The following table gives substitution energy and density of states near the Fermi level for 7 tantalum-doped crystals, as calculated by VASP 6.6.1 at the PBE level.

```
crystal	crystal structure	defect	substitution energy (eV)	DOS within 0.4 eV of the Fermi level (states/eV per atom)
ScN	rock salt	Ta-doped, cell of 32 atoms	0.503	0.1
NbMoN2	P3m1	Ta-doped, cell of 32 atoms	0.247	0.3
V2CN	P4/mmm	Ta-doped, cell of 32 atoms	0.100	0.7
NbW2CN2	P3m1	Ta-doped, cell of 24 atoms	0.060	0.3
NbC	I4/mmm	Ta-doped, +0.75% biaxial strain in the (001) plane, cell of 32 atoms	-0.082	0.4
ZrHf2BC2	P3m1	Ta-doped, cell of 24 atoms	-0.219	0.2
ReWO6	P4/mmm	Ta-doped, cell of 32 atoms	-1.413	0.1
```

No clear dependence of density of states near the Fermi level on substitution energy is apparent in these data. The highest substitution energy in the table is that of Ta-doped ScN (0.503 eV), the lowest that of Ta-doped ReWO6 (-1.413 eV). Mean substitution energy: 0.228 eV for the 4 crystals that contain nitrogen, -0.571 eV for the rest.

The defects are neutral. Their energies refer to atoms exchanged with the pure elements.